This table gives calculated minimum optical phonon frequency, estimated Vickers hardness and elastic constant C12 for 7 crystals of space group R3. The method is PBEsol, and the calculations were done in the unnamed code.

| crystal | min. optical phonon at Γ (cm⁻¹) | estimated Vickers hardness (GPa) | C12 (GPa) |
|---|---|---|---|
| Si13Ge | 131.18 | 9 | 52.34 |
| Ga7As6P | 81.23 | 7 | 42.27 |
| Si13Sn | 108.08 | 9 | 50.68 |
| Ga7As3P4 | 85.29 | 7 | 46.11 |
| Al7As6P | 98.38 | 6 | 47.67 |
| Si13C | 156.14 | 10 | 57.53 |
| AlGa5N6 | 143.24 | 16 | 129.57 |

- As a rule here, the minimum optical phonon frequency is higher in crystals whose elastic constant C12 is higher.
- Compare AlGa5N6 with Si13C. With 129.57 GPa against 57.53 GPa, AlGa5N6 has the higher elastic constant C12. Its minimum optical phonon frequency, however, is lower, at 143.24 cm⁻¹ against 156.14 cm⁻¹.
- The 3 crystals that contain phosphorus have a mean elastic constant C12 of 45.35 GPa. For the others, the mean is 72.53 GPa.
- AlGa5N6 has the highest elastic constant C12 in the table, 129.57 GPa. The lowest elastic constant C12 belongs to Ga7As6P, at 42.27 GPa.